### Crystals with the rock-salt structure: Fermi velocities

For 12 crystals with the rock-salt structure I calculated the Fermi velocities with WC, using Elk 10.4.9. The results are in the table below. Before these calculations, the structures had been relaxed with r2SCAN. The mean atomic mass is not a calculated result. It follows from the formula.

```
crystal  mean atomic mass (u)  mean Fermi velocity (×10⁵ m/s)
CdSe                    95.69                            4.08
ZrSi                    59.65                            4.37
ZnSe                    72.18                            4.88
GeC                     42.32                            7.00
NiSi                    43.39                            8.06
YSe                     83.94                            8.16
PdTe                   117.01                            9.35
InSb                   118.29                            9.89
ZrN                     52.62                           10.10
BP                      20.89                           10.99
SiSn                    73.40                           12.83
SnSb                   120.23                           13.29
```

Of all entries, SnSb has the highest Fermi velocity, at 13.29 ×10⁵ m/s, and CdSe has the lowest, at 4.08 ×10⁵ m/s. I looked for a link between mean atomic mass and Fermi velocity here and did not find a clear one.

The mean atomic mass hardly separates ZnSe (72.18 u) from SiSn (73.40 u). The Fermi velocity does: 4.88 ×10⁵ m/s against 12.83 ×10⁵ m/s. The 3 crystals that contain selenium have a mean Fermi velocity of 5.71 ×10⁵ m/s. The others average 9.54 ×10⁵ m/s.